This table holds formation energy and band gap for 7 crystals of space group Cm. The values come from r2SCAN calculations in VASP.

```
crystal      formation energy (eV/atom)  band gap (eV)
MgCdHgO3                        −1.4237            0.2
Ta3Nb4VC2N6                     −1.0979            0.0
Ta2W3N5                         −0.6314            0.0
Ta3Nb4VC6N2                     −0.5294            0.0
Nb2W2As3P5                      −0.4611            0.0
In4SbPN2                         0.0982            0.0
Si5GeSn2C2                       0.2337            0.4
```

Si5GeSn2C2 has the highest formation energy in the table (0.2337 eV/atom), and MgCdHgO3 has the lowest (−1.4237 eV/atom). The band gap does not follow the formation energy in any clear way here.